Effective electron mass, band gap and effective hole mass of crystals that contain gallium

The table covers 6 crystals that contain gallium. Their effective electron mass, band gap and effective hole mass were not measured but calculated, using PBE+SOC as implemented in SIESTA. Before these calculations, all structures were relaxed with PBEsol. No calculation was needed for the mean atomic mass, which followed from the formula.

| crystal | structure | electron mass (mₑ) | band gap (eV) | mean atomic mass (u) | hole mass (mₑ) |
|---|---|---|---|---|---|
| Ga2InP3 | I-4m2 | 0.1 | 1.4 | 57.86 | 0.23 |
| YAlGaInN4 | Cm | 0.2 | 1.3 | 44.56 | 1.69 |
| AlGaIn2N4 | Cm | 0.1 | 0.8 | 47.80 | 0.32 |
| AlGaSbAs | R3m | 0.1 | 0.4 | 73.35 | 0.10 |
| Ga5InSbAs2P3 | Pm | 0.1 | 0.3 | 69.00 | 0.11 |
| Ga5InSb2AsP3 | Pm | 0.1 | 0.3 | 72.90 | 0.08 |

In most pairs of crystals, the one with the higher mean atomic mass had the smaller effective hole mass. An example that did not follow was AlGaSbAs against Ga5InSb2AsP3. The mean atomic mass was 73.35 u for AlGaSbAs and 72.90 u for Ga5InSb2AsP3, yet the effective hole mass of AlGaSbAs (0.10 mₑ) was larger than that of Ga5InSb2AsP3 (0.08 mₑ).